Calculations with PBEsol in VASP 6.6.1 were carried out for 10 point defects in crystals that contain tellurium, and the resulting maximum gap near the Fermi level and outward shift of the neighbours are collected in the table.

```
crystal      crystal structure                                                       defect  max. gap near the Fermi level (eV)  mean outward shift of neighbours (Å)
HgZnTe2                    R3m                          Te-on-Zn antisite, cell of 28 atoms                                0.34                                   0.3
ZnCd3Te3Se                 R3m                          Cd-on-Zn antisite, cell of 32 atoms                                0.37                                   0.1
HgCdTe2                   P3m1  Cd-on-Te antisite (next to 1 Cd and 3 Hg), cell of 36 atoms                                0.37                                   0.0
MgZn5Te2S4                P3m1                    S vacancy (site 2 of 4), cell of 35 atoms                                0.32                                   0.0
Bi2Sb2Te5Se                  –                          Bi vacancy, sheet, cell of 19 atoms                                0.58                                   0.0
BiSb3Te6                     –     Sb-on-Te antisite (site 3 of 6), sheet, cell of 20 atoms                                0.55                                  -0.1
ZnTe                    P6_222                                 Zn vacancy, cell of 23 atoms                                0.54                                  -0.1
ZnCdHgTe3                 P3m1         Te vacancy (next to 3 Hg and 1 Zn), cell of 23 atoms                                0.72                                  -0.2
CdTe                  wurtzite                                 Cd vacancy, cell of 35 atoms                                0.75                                  -0.3
GaInTeSe                     –                          Te vacancy, sheet, cell of 35 atoms                                0.92                                  -0.4
```

A larger maximum gap near the Fermi level mostly goes together with a smaller outward shift of the neighbours in this table. A counterexample is given by the Cd-on-Zn antisite in ZnCd3Te3Se and the S vacancy in MgZn5Te2S4. Although the Cd-on-Zn antisite in ZnCd3Te3Se has the larger maximum gap near the Fermi level (0.37 eV against 0.32 eV), a larger outward shift of the neighbours is obtained for it (0.1 Å against 0.0 Å). Likewise, for the Bi vacancy in Bi2Sb2Te5Se and the Zn vacancy in ZnTe the maximum gap near the Fermi level is larger for the Bi vacancy in Bi2Sb2Te5Se (0.58 eV against 0.54 eV), while the outward shift of the neighbours of the Bi vacancy in Bi2Sb2Te5Se is larger (0.0 Å against -0.1 Å). The mean maximum gap near the Fermi level is 0.46 eV for the 5 crystals that contain zinc and 0.63 eV for all others in the table.